In the table below, 10 point defects in crystals that contain bismuth are listed together with their distance to the site's neighbours and maximum gap near the Fermi level, which were calculated with PBE using the unnamed code.

| crystal | crystal structure | defect | mean distance to neighbours (Å) | max. gap near the Fermi level (eV) |
|---|---|---|---|---|
| NbBiO4 | Pnna | Cl-doped, cell of 48 atoms | 2.570 | 2.8 |
| AgBiP2S6 | – | Si-doped, sheet, cell of 30 atoms | 2.166 | 1.7 |
| Ti4Bi2O11 | C2/m | Si-doped, cell of 34 atoms | 2.230 | 1.6 |
| LaBiI2O2 | – | Sn-doped, sheet, cell of 24 atoms | 2.290 | 1.4 |
| NaBiS2 | R-3m | As-doped, cell of 28 atoms | 2.960 | 1.2 |
| InBiSe3 | – | Ga-doped, sheet, cell of 35 atoms | 3.019 | 1.1 |
| BiSbTe2Se | – | Mg-doped, sheet, cell of 20 atoms | 2.909 | 0.8 |
| Bi2Sb2As2Te7Se2 | – | P-doped, sheet, cell of 30 atoms | 2.960 | 0.5 |
| AgBiAsI | R3m | 25% S | 3.051 | 0.4 |
| TlBiTe2 | R-3m | Cd-doped, cell of 28 atoms | 3.287 | 0.4 |

A larger distance to the site's neighbours tends to go with a smaller maximum gap near the Fermi level in this table. Cl-doped NbBiO4 and Si-doped Ti4Bi2O11 run against this tendency. Although Cl-doped NbBiO4 has the larger distance to the site's neighbours (2.570 Å, compared with 2.230 Å for Si-doped Ti4Bi2O11), its maximum gap near the Fermi level of 2.8 eV is larger than the 1.6 eV of Si-doped Ti4Bi2O11. For the 3 crystals that contain oxygen, the mean maximum gap near the Fermi level is 1.9 eV. For the remaining crystals it is 0.9 eV.